### Crystals that contain oxygen, with computed density, transverse speed of sound and longitudinal speed of sound

For 14 crystals that contain oxygen, the density, transverse speed of sound and longitudinal speed of sound were calculated with optB88-vdW, using CP2K 2026.2, and the results are collected in the following table.

| crystal | structure | density (g/cm³) | transverse speed of sound (km/s) | longitudinal speed of sound (km/s) |
|---|---|---|---|---|
| HfPbO3 | cubic perovskite | 10.18 | 3.0 | 5.401 |
| SnPbO3 | cubic perovskite | 8.71 | 3.0 | 5.279 |
| PbZrO3 | cubic perovskite | 7.84 | 3.2 | 5.874 |
| PbTiO3 | cubic perovskite | 8.04 | 3.4 | 6.143 |
| BaSnO3 | cubic perovskite | 6.79 | 3.7 | 5.930 |
| SrSnO3 | cubic perovskite | 6.04 | 3.9 | 6.515 |
| MgSnO3 | cubic perovskite | 4.83 | 3.9 | 7.049 |
| Ba2TiSnO6 | Fm-3m | 6.40 | 3.9 | 6.611 |
| OsO3 | ReO3 type | 7.50 | 4.0 | 7.260 |
| CaSnO3 | cubic perovskite | 5.09 | 4.1 | 7.054 |
| ReO3 | ReO3 type | 7.31 | 4.2 | 7.560 |
| BaTiO3 | cubic perovskite | 5.91 | 4.3 | 7.303 |
| SrTiO3 | cubic perovskite | 5.00 | 4.8 | 8.096 |
| CaTiO3 | cubic perovskite | 3.88 | 5.3 | 9.162 |

A tendency can be seen in the table: where the transverse speed of sound is higher, the longitudinal speed of sound is usually higher too. Exceptions do occur. For BaSnO3, a transverse speed of sound of 3.7 km/s is found together with a longitudinal speed of sound of 5.930 km/s, and for PbTiO3, a transverse speed of sound of 3.4 km/s together with a longitudinal speed of sound of 6.143 km/s. Thus BaSnO3 has the higher transverse speed of sound, but its longitudinal speed of sound is lower. Averaged over the 4 crystals that contain lead, the longitudinal speed of sound comes to 5.674 km/s, against 7.254 km/s for the crystals that do not. For CaTiO3 9.162 km/s, SrTiO3 8.096 km/s, BaTiO3 7.303 km/s, the longitudinal speed of sound is seen to fall with each step down the group of the element that is varied.